**Band gaps in a set of crystals of space group R3**

For 9 crystals of space group R3, the band gaps were calculated with LAK, using VASP, and the results are collected in the following table. The geometries entering these calculations come from an earlier relaxation with LDA. The mean atomic mass is not a result of the calculations. It follows directly from the chemical formula.

\begin{tabular}{lrr}
\hline
crystal & mean atomic mass (u) & band gap (eV) \\
\hline
Li7TaSe6 & 50.24 & 1.24 \\
ScIn3O6 & 48.54 & 3.23 \\
Li2NbBiO6 & 41.18 & 2.14 \\
MnCr3Si4 & 40.41 & 0.00 \\
Si11Sn & 35.64 & 0.90 \\
Mg2GeSnO6 & 33.59 & 4.42 \\
Sc2AlInO6 & 32.77 & 4.72 \\
SrSc2TiO6 & 32.14 & 4.12 \\
Li7TaO6 & 23.25 & 5.28 \\
\hline
\end{tabular}

In general, a larger band gap goes together with a lower mean atomic mass. ScIn3O6 and Si11Sn form an exception: with band gap values of 3.23 eV and 0.90 eV, the mean atomic mass of ScIn3O6 (48.54 u) is higher than that of Si11Sn (35.64 u).